# Density, volume per atom and density of states near the Fermi level across crystals of space group Amm2

Let's look at 17 crystals of space group Amm2. We use the unnamed code with r2SCAN to calculate their density, volume per atom and density of states near the Fermi level, and the table sums them up.

| crystal | density (g/cm³) | volume per atom (Å³) | DOS within 0.2 eV of the Fermi level (states/eV per atom) |
|---|---|---|---|
| La2ZnSi | 5.77 | 26.702 | 0.8 |
| Ca4Bi2PN | 4.88 | 26.520 | 0.2 |
| Mg6CuSb | 3.23 | 21.267 | 0.3 |
| In2Cu3Au3 | 12.75 | 16.460 | 0.3 |
| Ti3Ta3Si4 | 8.66 | 15.310 | 0.3 |
| Ti3Mo3Si4 | 6.19 | 14.592 | 0.7 |
| TiWSi2Ge2 | 8.26 | 14.520 | 0.4 |
| Nb3CN2 | 7.52 | 11.723 | 0.2 |
| ScNb2VB4 | 6.05 | 11.148 | 0.4 |
| SiC | 2.99 | 11.132 | 0.2 |
| ZrMo3CN3 | 8.41 | 10.685 | 0.5 |
| NbW2CN2 | 13.18 | 10.511 | 0.3 |
| TiTa2N3 | 11.96 | 10.451 | 0.5 |
| HfTi3CN3 | 7.63 | 10.229 | 0.3 |
| Ta2VN3 | 12.48 | 10.085 | 0.1 |
| MgCuH3F | 3.07 | 9.916 | 0.1 |
| V6BC3 | 6.32 | 9.263 | 0.5 |

In this table, volume per atom and density don't track each other in any clear way. The density follows from two numbers: the mean atomic mass and the volume per atom. Dividing the first, in u, by the second, in Å³, and multiplying by 1.6605 gives g/cm³. The 3 crystals that contain tantalum have a mean density of 11.03 g/cm³, and the others have one of 6.88 g/cm³. The density runs from 2.99 g/cm³ for SiC up to 13.18 g/cm³ for NbW2CN2.